Below are densities of states near the Fermi level of 6 crystals that contain chromium. They come from PBE calculations run in CP2K. The crystal structures were relaxed beforehand with LDA. Unlike the other columns, the mean atomic mass follows from the formula and was not calculated.

```
crystal    structure  mean atomic mass (u)  DOS within 0.2 eV of the Fermi level (states/eV per atom)
MnCrGa2      Heusler                  61.6                                                      0.545
CrWSi4          Cmmm                  58.0                                                      0.102
TaCrWP3         P3m1                  85.0                                                      0.569
TaVCrC         P-3m1                  74.0                                                      0.699
Cr3Co3Ir2      P-6m2                  89.7                                                      1.037
CrWMo2N4       P-3m1                  60.5                                                      0.462
```

On the whole, the mean atomic mass follows the density of states near the Fermi level upward. One exception involves TaVCrC and TaCrWP3. Of the two, TaVCrC has the higher density of states near the Fermi level, 0.699 states/eV per atom to 0.569 states/eV per atom. Its mean atomic mass, at 74.0 u, is lower than the 85.0 u of TaCrWP3.